## Maximum gap near the Fermi level and substitution energy of titanium-doped crystals

Each of the 10 titanium-doped crystals in the table has its maximum gap near the Fermi level and substitution energy listed, as calculated with PBEsol in GPAW 26.7.0.

```
crystal   crystal structure                             defect  max. gap near the Fermi level (eV)  substitution energy (eV)
YNbO4                  P2/c         Ti-doped, cell of 24 atoms                                 3.4                      1.90
ZrVF6                 Fm-3m         Ti-doped, cell of 32 atoms                                 0.3                     -0.92
BaSnO3     cubic perovskite         Ti-doped, cell of 40 atoms                                 1.5                     -4.46
LuVS4              I4_1/amd         Ti-doped, cell of 36 atoms                                 0.6                     -0.27
TaNbO5                   Pm         Ti-doped, cell of 28 atoms                                 1.8                      1.31
NbCuO3                 R-3c         Ti-doped, cell of 40 atoms                                 0.5                     -0.24
NbCu3S4               P-43m         Ti-doped, cell of 32 atoms                                 1.6                     -0.16
LuPO4              I4_1/amd         Ti-doped, cell of 36 atoms                                 3.0                      3.52
Li2VCuS4              P-42m         Ti-doped, cell of 32 atoms                                 1.2                     -0.04
GeBi2Te4                  –  Ti-doped, sheet, cell of 28 atoms                                 0.3                     -0.71
```

A mean maximum gap near the Fermi level of 2.0 eV holds for the 5 crystals that contain oxygen, compared with 0.8 eV for the others. In most pairs, the crystal with the higher substitution energy also has the larger maximum gap near the Fermi level. An exception appears with Ti-doped NbCuO3 (substitution energy -0.24 eV, maximum gap near the Fermi level 0.5 eV) and Ti-doped BaSnO3 (substitution energy -4.46 eV, maximum gap near the Fermi level 1.5 eV): the crystal with the higher substitution energy, Ti-doped NbCuO3, has the smaller maximum gap near the Fermi level.

All defects here are neutral. Their energies are given for atoms exchanged with the pure elements.